The table below collects the band gaps for 13 crystals of space group Pm that contain nitrogen, computed with LDA in GPAW. Before any of these calculations, the crystal structures had been relaxed with PBEsol, which is another method. One column doesn't come from the calculations at all. The mean atomic mass follows directly from each formula.

| crystal | band gap (eV) | mean atomic mass (u) |
|---|---|---|
| Hf3Ti2MoN6 | 0.00 | 67.6 |
| Ga2PN | 0.00 | 46.1 |
| Ga2AsN | 0.00 | 57.1 |
| Ga2SbN | 0.00 | 68.8 |
| ScGa3In2N6 | 0.33 | 47.3 |
| ScGaInN3 | 0.48 | 45.3 |
| Sc3GaIn2N6 | 1.40 | 43.2 |
| Hf2GeN4 | 1.53 | 69.4 |
| TiSi5N8 | 2.09 | 21.5 |
| Al4Ga3InN8 | 2.25 | 34.0 |
| HfSi2N4 | 2.38 | 41.5 |
| HfSi5N8 | 2.86 | 30.8 |
| Si2GeN4 | 3.70 | 26.4 |

- If we take just the 4 crystals that contain silicon, their band gap averages 2.76 eV, against 0.67 eV for the other crystals.
- As a rough rule in this table, a larger band gap goes along with a lower mean atomic mass, with some exceptions.
- One exception is Hf2GeN4 against Ga2PN: Hf2GeN4 has the larger band gap (1.53 eV against 0.00 eV), yet its mean atomic mass is higher, 69.4 u against 46.1 u.